# Data set: formation energy and density of states near the Fermi level of crystals that contain silicon

We calculate the formation energy and density of states near the Fermi level of 10 crystals that contain silicon with PBEsol, running Quantum ESPRESSO, and collect the results in this table. The calculations do not produce the mean atomic mass. We compute it from the formula.

| crystal | structure | mean atomic mass (u) | formation energy (eV/atom) | DOS within 0.2 eV of the Fermi level (states/eV per atom) |
|---|---|---|---|---|
| Si3Pb7 | R3m | 153.5 | 0.4294 | 0.4 |
| Si3Ge | Cc | 39.2 | 0.1301 | 0.1 |
| Cd3Os4Si3 | C2/m | 118.2 | 0.0591 | 0.7 |
| MgAl2Si2 | P-3m1 | 26.9 | -0.0140 | 0.2 |
| MgSi2GeP4 | I-4 | 34.6 | -0.1520 | 0.2 |
| NiSiGe | half-Heusler | 53.1 | -0.2903 | 0.3 |
| BaSi2 | P6/mmm | 64.5 | -0.4053 | 0.6 |
| TiNiSiGe | Pmn2_1 | 51.8 | -0.4861 | 0.3 |
| ZrTi2NbSi4 | Pmm2 | 49.0 | -0.5576 | 0.6 |
| HfCoPtSi2 | Cmme | 97.7 | -0.8174 | 0.5 |

Si3Ge shows the lowest density of states near the Fermi level (0.1 states/eV per atom), while Cd3Os4Si3 shows the highest (0.7 states/eV per atom). In most cases, a crystal whose density of states near the Fermi level is higher also has a higher mean atomic mass. Compare BaSi2 with Si3Pb7: BaSi2 has a higher density of states near the Fermi level (0.6 states/eV per atom against 0.4 states/eV per atom), and still its mean atomic mass is lower (64.5 u against 153.5 u). The 4 crystals that contain germanium have a mean density of states near the Fermi level of 0.2 states/eV per atom. The others average 0.5 states/eV per atom.